The table below lists the volume per atom, Young's modulus and Poisson's ratio of 8 crystals that contain indium, as calculated with PET-OMAD-S in UPET.

| crystal | volume per atom (Å³) | Young's modulus (GPa) | Poisson's ratio |
|---|---|---|---|
| YSc6InN8 (C2/m) | 11.7 | 333.22 | 0.2111 |
| YGa4InN6 (Cm) | 13.0 | 166.69 | 0.3170 |
| AlIn2SbP2 (P3m1) | 26.3 | 63.90 | 0.3194 |
| Ga4In2Sb3AsP2 (P1) | 26.2 | 73.82 | 0.2773 |
| GaInSeS (P2_1) | 22.6 | 48.80 | 0.2275 |
| Al3Ga3InAs7 (Cm) | 23.5 | 86.53 | 0.2709 |
| In2CdSnAs3P (P1) | 27.4 | 66.86 | 0.2954 |
| LuInN2 (P3m1) | 15.8 | 110.55 | 0.3381 |

At the extremes of the table are In2CdSnAs3P, whose volume per atom of 27.4 Å³ is the largest volume per atom listed, and YSc6InN8, whose volume per atom of 11.7 Å³ is the smallest volume per atom. The Young's modulus and the volume per atom move in opposite directions in most cases, though not in every pair of crystals. One departure concerns Ga4In2Sb3AsP2 and GaInSeS. With a Young's modulus of 73.82 GPa, Ga4In2Sb3AsP2 exceeds GaInSeS (48.80 GPa), while its volume per atom, at 26.2 Å³, is larger than that of GaInSeS, at 22.6 Å³. A mean volume per atom of 13.5 Å³ is found for the 3 crystals that contain nitrogen, as against 25.2 Å³ for the rest of the table.